## Computed density, formation energy and volume per atom for crystals of space group R3m

This table collects SevenNet-0 results for the density, formation energy and volume per atom of 8 crystals of space group R3m. I performed the calculations with SevenNet. The mean atomic mass is taken from the formula of each crystal and does not come from the computations.

```
crystal     density (g/cm³)  formation energy (eV/atom)  mean atomic mass (u)  volume per atom (Å³)
Al5AsP2N2               3.0                      −0.605                  30.0                16.628
Si8GeSn                 3.2                       0.053                  41.6                21.856
Zn5Se2S3                4.5                      −0.764                  58.1                21.569
Zn4PbS5                 4.7                      −0.704                  62.9                22.440
BaSnO2F2                5.9                      −2.371                  54.3                15.252
SbAs                    6.1                      −0.006                  98.3                26.723
Zn2In2CdO6              6.1                      −1.395                  51.7                14.018
HfTi3NbN5               7.8                      −1.617                  48.5                10.325
```

A larger volume per atom mostly goes along with a higher formation energy in this set. An exception is found for Zn5Se2S3 and Al5AsP2N2: the volume per atom of Zn5Se2S3 is larger (21.569 Å³ against 16.628 Å³), yet its formation energy is lower (−0.764 eV/atom against −0.605 eV/atom). Of all entries, SbAs has the largest volume per atom (26.723 Å³) and HfTi3NbN5 the smallest (10.325 Å³).

Whether all of these crystals can actually be made is not addressed by the calculations, and some of them exist only on paper.